# Table of Grüneisen parameter, band gap, Young's modulus and effective hole mass for crystals of space group P-43m

For 9 crystals of space group P-43m, the table shows the Grüneisen parameter, band gap, Young's modulus and effective hole mass. These were obtained from PBEsol calculations in Quantum ESPRESSO.

```
crystal   Grüneisen parameter at 300 K  band gap (eV)  Young's modulus (GPa)  hole mass (mₑ)
Cu4I3Cl                          1.311          0.880                  41.83           0.424
Al4P3N                           0.581          0.439                 140.08           0.400
Zn3CdS4                          0.737          1.715                  75.68           0.353
ZnCd3S4                          0.559          1.175                  55.89           0.302
Al4As3P                          0.519          1.220                 104.51           0.254
Al4Sb3P                          0.508          0.795                  82.42           0.198
Zn3CdTe4                         0.812          1.013                  54.03           0.176
Si5Sn3                           0.557          0.424                 104.67           0.159
ZnCd3Te4                         0.626          0.741                  42.62           0.151
```

At the top of the range in Young's modulus stands Al4P3N, with 140.08 GPa. At the bottom stands Cu4I3Cl, with 41.83 GPa. The table shows an inverse link. A larger Grüneisen parameter mostly comes with a lower Young's modulus.

The tendency fails for Al4P3N and Al4Sb3P. Of the two, Al4P3N has the larger Grüneisen parameter, with 0.581 against 0.508. But the Young's modulus of Al4P3N is higher: 140.08 GPa against 82.42 GPa. Compare ZnCd3S4 with Si5Sn3. Their values of Grüneisen parameter are close, at 0.559 and 0.557. Their values of Young's modulus are not: 55.89 GPa and 104.67 GPa. As is usual for PBEsol, the calculated band gaps are likely smaller than measured ones.